**Films that contain tin and their work function and surface energy**

The table below lists the work function and surface energy of 11 films that contain tin. All values were calculated with PBEsol in VASP.

```json
[
  {"crystal": "NiSn(100)", "crystal structure": "Pnma", "film": "8.8 Å", "work function (eV)": 4.49, "surface energy (J/m²)": 1.37},
  {"crystal": "Si2Sn(100)", "crystal structure": "I4/mmm", "film": "6.7 Å", "work function (eV)": 4.14, "surface energy (J/m²)": 0.46},
  {"crystal": "Ti2ZnSn(110)", "crystal structure": "Pmmm", "film": "9.5 Å", "work function (eV)": 4.28, "surface energy (J/m²)": 1.38},
  {"crystal": "SnPb(100)", "crystal structure": "Pmma", "film": "4.7 Å", "work function (eV)": 4.13, "surface energy (J/m²)": 0.37},
  {"crystal": "Ag3Sn(100)", "crystal structure": "Pmmn", "film": "7.1 Å", "work function (eV)": 4.50, "surface energy (J/m²)": 0.79},
  {"crystal": "AuSn4(010)", "crystal structure": "Ccce", "film": "11.8 Å", "work function (eV)": 4.08, "surface energy (J/m²)": 0.45},
  {"crystal": "AgAuSn(100)", "crystal structure": "I4mm", "film": "3.7 Å", "work function (eV)": 4.23, "surface energy (J/m²)": 0.79},
  {"crystal": "InAuSn(11-20)", "crystal structure": "R-3m", "film": "9.3 Å", "work function (eV)": 4.25, "surface energy (J/m²)": 0.60},
  {"crystal": "Cu3Sn(0001)", "crystal structure": "P6_3/mmc", "film": "4.3 Å", "work function (eV)": 4.48, "surface energy (J/m²)": 1.12},
  {"crystal": "Rh2Sn(010)", "crystal structure": "Pnma", "film": "8.4 Å", "work function (eV)": 4.65, "surface energy (J/m²)": 1.81},
  {"crystal": "GeSn2Pb3(010)", "crystal structure": "Imm2", "film": "13.9 Å", "work function (eV)": 4.28, "surface energy (J/m²)": 0.52}
]
```

The work function ranges from 4.08 eV for AuSn4(010) to 4.65 eV for Rh2Sn(010). In general, the work function rises with the surface energy, though not in every case. The tendency does not hold for Ti2ZnSn(110) and Ag3Sn(100). Of the two, Ti2ZnSn(110) has the higher surface energy, at 1.38 J/m² compared with 0.79 J/m². Its work function, however, is smaller: 4.28 eV compared with 4.50 eV.